# A table of effective hole mass and Debye temperature for crystals of three elements

We used SIESTA 5.4.2 with vdW-DF-cx to calculate the effective hole mass and Debye temperature of 9 crystals of three elements. The table shows what came out.

| crystal | structure | hole mass (mₑ) | elastic Debye temperature (K) |
|---|---|---|---|
| Na4Br3F | Pm-3m | 1.88 | 249.6 |
| Na4BrF3 | Pm-3m | 1.84 | 343.4 |
| Na2BrF | P4/mmm | 1.77 | 294.6 |
| Li4HI3 | Pm-3m | 1.32 | 246.1 |
| CaMgGe | half-Heusler | 1.02 | 346.7 |
| HfNiGe | half-Heusler | 0.54 | 355.2 |
| Mg3Te2Se | Immm | 0.53 | 322.4 |
| ScPdP | half-Heusler | 0.23 | 348.1 |
| Zn4Te3Se | P-43m | 0.19 | 230.4 |

The Debye temperature ranges from 230.4 K for Zn4Te3Se up to 355.2 K for HfNiGe. We looked for a link between the effective hole mass and the Debye temperature, but in this table there is no clear one.